Bulk modulus, volume per atom and elastic constant C33 were calculated for 11 crystals that contain yttrium with PET-OMat-S in UPET and are collected below.

```
crystal            bulk modulus (GPa)  volume per atom (Å³)  C33 (GPa)
YSc3In3N7 (I4mm)                167.6                12.684      283.5
YNbSN2 (P-6m2)                  151.8                15.154      240.8
Y3V3Tl2C2 (P-4m2)                84.1                18.923      178.9
GdYPt2Bi2 (R3m)                  83.8                25.801      140.7
YAlAs2 (P4/mmm)                  77.7                22.645      139.5
Y3Sc2GaN6 (P3m1)                168.8                12.812      342.8
GdYN2 (P4/mmm)                  149.1                15.122      297.7
Y2ScInN4 (R-3m)                 163.4                13.480      311.7
Y2CoAgBi2 (R3m)                  70.7                24.793      117.6
TbYGa4 (P6/mmm)                  68.9                21.165       75.0
YMn2Sb2 (P-3m1)                  48.6                24.396       73.8
```

Of all entries, Y3Sc2GaN6 has the highest elastic constant C33 and YMn2Sb2 the lowest (342.8 GPa and 73.8 GPa). Where the bulk modulus is higher, the elastic constant C33 is mostly higher too.

YSc3In3N7 vs GdYN2: the bulk modulus of YSc3In3N7 is higher (167.6 GPa vs 149.1 GPa), its elastic constant C33 lower (283.5 GPa vs 297.7 GPa). Contrary to the trend. Averaged over the 5 crystals that contain nitrogen, the elastic constant C33 is 295.3 GPa. Over the rest it is 120.9 GPa.